### Calculated net spin moment per atom and formation energy of crystals that contain tin

In the table, calculated values of the net spin moment per atom and formation energy are given for 9 crystals that contain tin. The calculations were performed with the unnamed plane-wave code at the rVV10 level.

```
crystal    structure  net moment per atom (μB)  formation energy (eV/atom)
DySnPBr          R3m                      1.06                       -1.17
VSnS4           P2/m                      0.02                       -0.65
MgTiSnTe4        R3m                      0.05                       -0.46
MoSn2Se6        C2/m                      0.09                       -0.28
TiCdSnTe4        R3m                      0.06                       -0.33
Pt2ReSnS8         Cm                      0.05                       -0.40
ReSnSe2S2         Cm                      0.16                       -0.28
VPtSnS6           Cm                      0.12                       -0.59
ReSnSeS3        P3m1                      0.15                       -0.25
```

From the values obtained, no clear connection between the formation energy and the net spin moment per atom is found. The largest net spin moment per atom in the table is found for DySnPBr (1.06 μB), and the smallest for VSnS4 (0.02 μB).